Films with (110) faces that contain oxygen and their mean nearest-neighbour distance, electron affinity and minimum direct gap

The table below gives the mean nearest-neighbour distance, electron affinity and minimum direct gap of 10 films with (110) faces that contain oxygen. All values come from PBEsol calculations carried out in the unnamed plane-wave code.

```
crystal,crystal structure,film,mean nearest-neighbour distance (Å),electron affinity (eV),minimum direct gap (eV)
Y2Si2O7(110),C2/m,16.1 Å,1.739,2.1,4.3
SiO2(110),rutile,8.9 Å,1.734,4.2,3.6
ThGeO4(110),I4_1/amd,12.8 Å,1.859,3.6,3.5
ZrTiO4(110),C2/m,11.0 Å,1.878,3.8,3.3
SiGeO4(110),I4_1md,6.5 Å,1.764,5.5,3.0
Ba2YNbO6(110),Fm-3m,8.9 Å,2.141,3.0,2.4
MgO(110),–,"12 Å, Mg at the surface",2.052,2.5,2.2
SnPbO3(110),Cmcm,9.3 Å,2.094,3.9,1.6
GeO2(110),rutile,15.7 Å,1.860,6.4,1.5
Ba4P2O(110),Cmce,16.2 Å,2.783,1.5,1.1
```

As a rule, though not without exception, the crystals with the larger minimum direct gap show the smaller mean nearest-neighbour distance. Compare Ba2YNbO6(110) with GeO2(110). The minimum direct gap of Ba2YNbO6(110) is larger (2.4 eV against 1.5 eV), while its mean nearest-neighbour distance is larger (2.141 Å against 1.860 Å). For the minimum direct gap, Y2Si2O7(110) marks the upper end of the table at 4.3 eV, and Ba4P2O(110) marks the lower end at 1.1 eV.